We calculated the density and volume per atom of 9 crystals of two elements with GAM, running VASP 6.6.1, and the values are set out in the table below. The column with the mean atomic mass did not come from the calculations but from the formulas.

```
crystal,mean atomic mass (u),density (g/cm³),volume per atom (Å³)
Pt2W (I4/mmm),191.33,20.30,15.653
Pt2Mo (I4/mmm),162.04,17.11,15.727
NbPt2 (I4/mmm),161.02,16.19,16.512
PtSi2 (Pnnm),83.75,8.99,15.471
PtSi2 (fluorite),83.75,8.92,15.589
MoN (rock salt),54.98,8.92,10.234
In2Ru (P4/mmm),110.24,8.19,22.343
TiCu (P4/nmm),55.71,6.25,14.805
AlNi (CsCl type),42.84,5.91,12.032
```

Among the crystals of the table, In2Ru had the largest volume per atom, at 22.343 Å³, and MoN the smallest, at 10.234 Å³. In most cases, a crystal with a larger volume per atom than another also had a higher mean atomic mass. An exception was found in In2Ru and Pt2W. Although the volume per atom was larger for In2Ru (22.343 Å³) than for Pt2W (15.653 Å³), the mean atomic mass of In2Ru was lower: 110.24 u against 191.33 u.